Calculations with r2SCAN in GPAW 26.7.0 gave the distance to the site's neighbours and change in volume per atom of the 10 point defects in crystals that contain lithium shown below.

| crystal | crystal structure | defect | mean distance to neighbours (Å) | change in volume (%) |
|---|---|---|---|---|
| LiYSe2 | R-3m | 25% Zr | 2.7605 | -3.4 |
| Li8TeS3 | Pm-3m | Br-doped, cell of 48 atoms | 2.7459 | -1.2 |
| Li2Se | antifluorite | Cl-doped, cell of 48 atoms | 2.7400 | 0.0 |
| Li2CdPd | Heusler | 12.5% In | 2.7201 | 0.3 |
| Li3P | P6_3/mmc | Si-doped, cell of 24 atoms | 2.6763 | 2.4 |
| Li2S | antifluorite | 12.5% Cl | 2.6381 | 1.0 |
| LiPd2Ge | Heusler | 25% Al | 2.6074 | -0.5 |
| Li2MgSi | P-43m | Pt-doped, cell of 32 atoms | 2.5930 | -1.9 |
| Li4Zn4As3P | P-43m | Cu-doped, cell of 24 atoms | 2.5018 | -1.3 |
| Li2Se3C | P6_3/mcm | 25% B | 1.9508 | 0.8 |

Of all entries, LiYSe2 with 25% Zr has the largest distance to the site's neighbours, at 2.7605 Å. Li2Se3C with 25% B has the smallest, at 1.9508 Å. No clear relation between change in volume per atom and distance to the site's neighbours is apparent in this table.